Calculated mean nearest-neighbour distance and surface energy of films with (110) faces

The table below lists the mean nearest-neighbour distance and surface energy of 19 films with (110) faces, all calculated with PET-OMat-S in UPET.

| crystal | crystal structure | film | mean nearest-neighbour distance (Å) | surface energy (J/m²) |
|---|---|---|---|---|
| LuVO4(110) | I4_1/amd | 4.9 Å | 1.814 | 0.7 |
| CoNiB2(110) | Amm2 | 5.2 Å | 1.928 | 1.8 |
| FeB(110) | I4_1/amd | 5.1 Å | 1.937 | 2.2 |
| ZrTiNbN3(110) | I4mm | 6.6 Å | 2.135 | 1.0 |
| CoPtSiGe(110) | P4mm | 7.0 Å | 2.367 | 0.7 |
| CoSi(110) | CsCl type | 17.7 Å | 2.375 | 0.8 |
| HfCoSi(110) | half-Heusler | 8.2 Å | 2.382 | 1.6 |
| VAlFe2(110) | Heusler | 6.0 Å | 2.439 | 2.8 |
| AlAs(110) | zinc blende | 10.1 Å | 2.461 | 0.7 |
| AlNi(110) | CsCl type | 22.3 Å | 2.482 | 1.6 |
| CoAg(110) | P4/nmm | 7.7 Å | 2.497 | 1.2 |
| CrMo2(110) | I4/mmm | 10.9 Å | 2.548 | 2.8 |
| ZnNiCuPt(110) | Pmm2 | 4.3 Å | 2.551 | 1.3 |
| Mo(110) | bcc | 4.4 Å | 2.561 | 2.6 |
| TaAs(110) | I4_1md | 7.3 Å | 2.569 | 1.9 |
| WMo3(110) | Cmme | 7.8 Å | 2.578 | 3.1 |
| Ta5As4(110) | I4/m | 20.8 Å | 2.642 | 0.9 |
| LuSe(110) | rock salt | 9.8 Å | 2.794 | 0.6 |
| YBi(110) | rock salt | 6.6 Å | 3.114 | 0.9 |

The mean nearest-neighbour distance ranges from 1.814 Å for LuVO4(110) to 3.114 Å for YBi(110). No clear relation between the surface energy and the mean nearest-neighbour distance is apparent in this table.